The following 6 crystals of three elements are shown with effective hole mass and minimum optical phonon frequency. The calculations used PBEsol and were run in VASP.

| crystal | structure | hole mass (mₑ) | min. optical phonon at Γ (cm⁻¹) |
|---|---|---|---|
| CsAgF2 | P4/mmm | 1.76 | -172 |
| LuAlO3 | R-3c | 0.95 | -76 |
| KHgTe | C2/m | 0.73 | 40 |
| Mg3SeS2 | P-6m2 | 0.51 | 60 |
| SiSn3O8 | Immm | 1.38 | 99 |
| B3As2P | Imm2 | 0.26 | 180 |

At 180 cm⁻¹, the minimum optical phonon frequency of B3As2P is the highest here. The minimum optical phonon frequency of CsAgF2, -172 cm⁻¹, is the lowest. Most pairs of crystals follow one pattern. The one with the higher minimum optical phonon frequency has the smaller effective hole mass. Not every pair fits. For SiSn3O8 the minimum optical phonon frequency is 99 cm⁻¹, for KHgTe it is 40 cm⁻¹, so SiSn3O8 has the higher minimum optical phonon frequency. Its effective hole mass, 1.38 mₑ, is still larger than that of KHgTe, 0.73 mₑ. The phonon table gives imaginary frequencies with a minus sign. A structure with such a frequency is not stable in this form.